## Mean nearest-neighbour distance and density for a set of crystals that contain carbon

Listed here are 9 crystals that contain carbon together with their mean nearest-neighbour distance and density. The calculations used HSE06 as implemented in the unnamed plane-wave code. Mean atomic masses come straight from the formulas, not from the calculations.

| crystal | structure | mean nearest-neighbour distance (Å) | density (g/cm³) | mean atomic mass (u) |
|---|---|---|---|---|
| SiGe6Sn4C | Cm | 2.3095 | 5.50 | 79 |
| Ge3Sn2C | Imm2 | 2.2294 | 5.88 | 78 |
| Sn7C | P-43m | 2.4984 | 5.95 | 105 |
| Zr2C | CdI2 type | 2.2894 | 6.22 | 65 |
| Zr2Nb4C3 | P-3m1 | 2.2119 | 7.36 | 66 |
| Nb6CN2 | P-31m | 2.1553 | 8.22 | 66 |
| Nb2MoCN2 | I4/mmm | 2.1213 | 8.46 | 54 |
| TiTa3C4 | Pmmm | 2.1959 | 12.31 | 80 |
| Hf3TaSiC | Aem2 | 2.5255 | 13.06 | 126 |

Hf3TaSiC and Nb2MoCN2 mark the two ends of the range in mean nearest-neighbour distance, with 2.5255 Å and 2.1213 Å. Crystals with a larger mean nearest-neighbour distance mostly have a higher mean atomic mass as well. Zr2C and TiTa3C4 go against this: Zr2C has the larger mean nearest-neighbour distance of the two (2.2894 Å against 2.1959 Å), yet its mean atomic mass is lower, 65 u against 80 u.